### Summary of volume per atom, Poisson's ratio, Young's modulus and transverse speed of sound for crystals of two elements

This memo reports the volume per atom, Poisson's ratio, Young's modulus and transverse speed of sound of 13 crystals of two elements. All values were calculated with PET-OMat-S using UPET 0.3.1.

| crystal | structure | volume per atom (Å³) | Poisson's ratio | Young's modulus (GPa) | transverse speed of sound (km/s) |
|---|---|---|---|---|---|
| Si3Ge7 | Imm2 | 22.7 | 0.2026 | 116 | 3.340 |
| NiMo2 | I4/mmm | 14.3 | 0.3950 | 137 | 2.245 |
| Si3C5 | P-43m | 9.3 | 0.1541 | 473 | 7.964 |
| GaFe | CsCl type | 12.1 | 0.3471 | 152 | 2.558 |
| TiFe3 | P4/mmm | 12.2 | 0.2849 | 190 | 3.166 |
| MnCd2 | P4/mmm | 22.4 | 0.2831 | 59 | 1.825 |
| LiMg7 | P-6m2 | 22.2 | 0.2433 | 48 | 3.411 |
| Cu3Ru | Cmmm | 12.5 | 0.3274 | 181 | 2.646 |
| Mg3Sb2 | P-3m1 | 26.5 | 0.3458 | 39 | 1.913 |
| Cr4N3 | I4/mmm | 9.2 | 0.2095 | 275 | 4.192 |
| NiB | Cmcm | 8.0 | 0.3202 | 278 | 3.830 |
| ZrS | NiAs type | 17.7 | 0.1909 | 251 | 4.270 |
| SiSn | C2/m | 27.6 | 0.2347 | 85 | 2.793 |

The Poisson's ratio tends to decrease as the transverse speed of sound increases. Crystals whose transverse speed of sound is higher mostly show a lower Poisson's ratio. This does not hold for NiB and SiSn. The transverse speed of sound is 3.830 km/s for NiB and 2.793 km/s for SiSn, whereas the Poisson's ratio is 0.3202 for NiB and 0.2347 for SiSn, so that the Poisson's ratio of NiB is higher.

Separating the 3 crystals that contain silicon from the rest gives mean Poisson's ratios of 0.1971 and 0.2947, respectively. The Poisson's ratio ranges from 0.1541 for Si3C5 to 0.3950 for NiMo2.